For each of 9 point defects in crystals that contain lanthanum, the defect formation energy and maximum shift of a host atom were calculated with PET-OMat-S+D3(BJ), using UPET 0.3.1, and are entered in the table.

| crystal | crystal structure | defect | defect formation energy (eV) | max. shift of a host atom (Å) |
|---|---|---|---|---|
| LaNbSi2O8 | I-4m2 | Si vacancy (site 1 of 2), cell of 35 atoms | 11.549 | 0.97 |
| La3SO3 | R-3 | Cu interstitial, cell of 29 atoms | 0.379 | 0.05 |
| KLaZnH6 | P3m1 | H vacancy (site 2 of 2), cell of 53 atoms | 0.922 | 0.22 |
| LaYAl2O6 | R32 | Al vacancy, cell of 39 atoms | 12.030 | 0.55 |
| LaYO3 | P3m1 | Y-on-La antisite, +2% biaxial strain in the (0001) plane, cell of 30 atoms | -0.244 | 0.25 |
| LaIO | P4/nmm | H interstitial, cell of 25 atoms | 1.750 | 0.20 |
| LaY3N4 | Cmmm | La vacancy, cell of 31 atoms | 7.505 | 0.17 |
| La2O3 | P-3m1 | La interstitial, cell of 31 atoms | 4.989 | 0.28 |
| LaScAl2O6 | Imm2 | Sc vacancy, cell of 39 atoms | 11.816 | 0.35 |

Of all entries, the Si vacancy in LaNbSi2O8 shows the largest maximum shift of a host atom (0.97 Å) and the Cu interstitial in La3SO3 the smallest (0.05 Å). Most crystals with a higher defect formation energy have a larger maximum shift of a host atom too, but the trend is not strict. The trend fails for the La vacancy in LaY3N4 and the Y-on-La antisite in LaYO3. Although the defect formation energy of the La vacancy in LaY3N4 is higher (7.505 eV, against -0.244 eV), its maximum shift of a host atom is smaller, at 0.17 Å against 0.25 Å. Neutral defects only, with energies taken relative to the pure elements as the source and sink of atoms.